**Computed band gaps of selected crystals of space group R3m that contain selenium**

For 13 crystals of space group R3m that contain selenium, the band gaps were calculated in VASP with HSE06. The results are tabulated here. Geometries come from an earlier relaxation with PBEsol. Unlike the other columns, the mean atomic mass follows directly from the formula.

| crystal | band gap (eV) | mean atomic mass (u) |
|---|---|---|
| Mg5SeS4 | 3.8 | 32.87 |
| CsKPt4Se6 | 1.7 | 118.85 |
| LiScTeSe | 1.7 | 64.62 |
| Mg2Zn2Te3Se | 1.7 | 80.14 |
| Zn2TeSe | 1.6 | 84.33 |
| ZnPbTeSe | 1.3 | 119.79 |
| MgPbSeS | 1.3 | 85.63 |
| HgPbTeSe | 0.8 | 153.59 |
| Ge2TeSe | 0.6 | 87.96 |
| ZnPb4Te4Se | 0.6 | 148.36 |
| CdPbTeSe | 0.5 | 131.55 |
| SnPbTeSe | 0.4 | 133.12 |
| Hg2TeSe | 0.0 | 151.94 |

Mg5SeS4 has the largest band gap in the table (3.8 eV), and Hg2TeSe has the smallest band gap (0.0 eV). A larger band gap mostly goes with a lower mean atomic mass in this table. HgPbTeSe has a larger band gap than CdPbTeSe (0.8 eV against 0.5 eV). Its mean atomic mass is nevertheless higher: 153.59 u against 131.55 u. Likewise, CsKPt4Se6 has a larger band gap than Zn2TeSe (1.7 eV, 1.6 eV), and still its mean atomic mass of 118.85 u is higher than the 84.33 u found for Zn2TeSe. ZnPbTeSe 1.3 eV, CdPbTeSe 0.5 eV, HgPbTeSe 0.8 eV: one element replaced down the group, the band gap not monotonic.

Not all crystals here are known to be makeable. Some exist only as calculated structures.